# Calculated density of states near the Fermi level, density and band gap for crystals that contain calcium

For 6 crystals that contain calcium, the table gives the density of states near the Fermi level, density and band gap as calculated with optB86b-vdW in VASP 6.6.1.

```
crystal     structure  DOS within 0.2 eV of the Fermi level (states/eV per atom)  density (g/cm³)  band gap (eV)
CaSi             Cmcm                                                        0.4            2.426          0.000
CaZn2Sb2        P-3m1                                                        0.0            5.412          0.000
CaPd        CsCl type                                                        0.4            5.721          0.000
CaCd3O4         Pm-3m                                                        0.1            6.846          0.000
CaIr2     cubic Laves                                                        1.0           13.168          0.000
CaPt6B2        P6/mmm                                                        0.3           13.857          0.000
```

We find the highest density for CaPt6B2, at 13.857 g/cm³, and the lowest density for CaSi, at 2.426 g/cm³. Knowing the density of a crystal in this table tells us little about its density of states near the Fermi level.